PBE+D3(BJ) calculations in GPAW supply the density of states near the Fermi level and substitution energy for the 11 phosphorus-doped crystals that contain sulfur of this table.

| crystal | crystal structure | defect | DOS within 0.4 eV of the Fermi level (states/eV per atom) | substitution energy (eV) |
|---|---|---|---|---|
| Pt2TeSeS2 | P3m1 | P-doped, cell of 24 atoms | 0.27 | 0.20 |
| PtSeS | P3m1 | P-doped, cell of 27 atoms | 0.21 | 0.26 |
| TaMoSe2S2 | R3m | P-doped, cell of 24 atoms | 0.45 | 1.21 |
| VMoSeS3 | P3m1 | P-doped, cell of 24 atoms | 0.46 | 1.27 |
| NbMoSe2S2 | P-6m2 | P-doped, cell of 24 atoms | 0.41 | 1.36 |
| TaS2 | CdI2 type | P-doped, cell of 27 atoms | 0.43 | 1.43 |
| NbWSe3S | P3m1 | P-doped, cell of 24 atoms | 0.48 | 1.63 |
| NbWMo2S8 | Pmm2 | P-doped, cell of 24 atoms | 0.29 | 1.99 |
| TaWSe3S | P3m1 | P-doped, cell of 24 atoms | 0.39 | 2.00 |
| LiTi3S6 | P-3m1 | P-doped, cell of 30 atoms | 0.39 | 2.06 |
| TaWS4 | P-6m2 | P-doped, cell of 24 atoms | 0.35 | 2.21 |

In this table, the substitution energy and the density of states near the Fermi level show no clear relation. P-doped NbWSe3S has the highest density of states near the Fermi level in the table (0.48 states/eV per atom). The lowest belongs to P-doped PtSeS (0.21 states/eV per atom).